### Computed band gaps across crystals that contain lithium

For 17 crystals that contain lithium, the band gaps were calculated with HSE06@PBE, using GPAW, and the results are collected in the table. All calculations start from structures that were relaxed earlier with r2SCAN. The mean atomic mass in the table is not a calculated result but follows directly from the formula.

```
crystal            structure  mean atomic mass (u)  band gap (eV)
LiBC                P6_3/mmc                  9.92            1.6
Li4PH                 I4_1/a                  9.96            1.9
Li3As                  Fm-3m                 23.94            1.8
LiAsO3                   R-3                 25.97            5.8
KLiNb2O6                  R3                 32.78            4.7
KLi3PbO4                 P-1                 36.79            3.0
Li2TaNbO6                 C2                 38.37            5.7
Li12BiSb3              Pm-3m                 41.10            0.9
NaLiY2S4                  Cm                 42.00            2.8
LiCdCl3     cubic perovskite                 45.14            3.1
Rb2Li2SeS               P4mm                 49.31            3.5
Li3Bi                 I4/mmm                 57.45            0.8
Li3YBr6                Fm-3m                 58.91            4.0
NaLiNb2Se6              Amm2                 68.96            1.7
LiInSe2               Pna2_1                 69.93            2.5
NaLiTa2Se6              Amm2                 86.57            1.9
KLiSn4I10               I422                111.87            2.1
```

The band gap and the mean atomic mass show no clear relation in this table. In the band gap column, the top value is found for LiAsO3 and the bottom value for Li3Bi, 5.8 eV and 0.8 eV respectively. If only the 4 crystals that contain oxygen are taken, the mean band gap is 4.8 eV. For the crystals that remain it is 2.2 eV.

Whether each of these crystals can actually be made is not something these calculations answer. Some of them exist only on paper.